Calculated Poisson's ratio and maximum zone-centre phonon frequency without LO shift for crystals of space group C2/m that contain sulfur

The table lists Poisson's ratio and maximum zone-centre phonon frequency without LO shift for 10 crystals of space group C2/m that contain sulfur. All values were calculated with MACE-MPA-0 in MACE.

```
crystal,Poisson's ratio,"max. phonon at Γ, no LO shift (cm⁻¹)"
Pb6Se5S,0.2878,165
Zr2HfVS8,0.2746,317
Li5TaS5,0.2744,382
Rb2LaLuS4,0.2427,254
Na2LaLuS4,0.2462,265
Mg6Se5S,0.2222,314
Sc2Ti2S7,0.3163,395
Pb6SeS5,0.2877,205
K2LaLuS4,0.2383,259
Mg4ZnS5,0.2406,314
```

Knowing the maximum zone-centre phonon frequency without LO shift of a crystal here says little about its Poisson's ratio. Take Na2LaLuS4 0.2462, K2LaLuS4 0.2383, Rb2LaLuS4 0.2427. Only one element differs, each a row further down the same group. The Poisson's ratio shows no steady trend.